Calculated values: density and volume per atom of crystals that contain boron

The table lists the calculated density and volume per atom of 13 crystals that contain boron, obtained with PBE in VASP. Unlike the other columns, the mean atomic mass follows directly from the formula.

```
crystal           mean atomic mass (u)  density (g/cm³)  volume per atom (Å³)
Na3B2 (P-3m1)                       18             1.41                  21.4
BeB12 (Pm-3m)                       11             1.94                   9.2
B6Se (R-3m)                         21             2.75                  12.4
BP (Ibam)                           21             2.81                  12.3
B3C (Fm-3m)                         11             2.85                   6.5
Al2BP3 (P-3m1)                      26             3.10                  14.1
B3As4 (P6/mmm)                      47             3.24                  24.3
MnB6 (P-31m)                        17             3.37                   8.4
GeB2C3 (P-3m1)                      22             3.88                   9.3
BAs (I-43m)                         43             3.95                  18.0
Ga2B (I4_1/amd)                     50             5.63                  14.8
ScB2Sb3 (P6/mmm)                    72             5.97                  20.0
Hf3B2 (Pm-3m)                      111            10.64                  17.4
```

In the table, the largest volume per atom belongs to B3As4 (24.3 Å³) and the smallest volume per atom to B3C (6.5 Å³). Where the volume per atom is larger, the mean atomic mass is mostly higher as well. Against this tendency, Na3B2 has a larger volume per atom than Al2BP3 (21.4 Å³ and 14.1 Å³) and still a lower mean atomic mass (18 u and 26 u). B3As4 is a further exception: its volume per atom is larger than that of Hf3B2 (24.3 Å³ vs. 17.4 Å³), yet its mean atomic mass is lower than that of Hf3B2 (47 u vs. 111 u).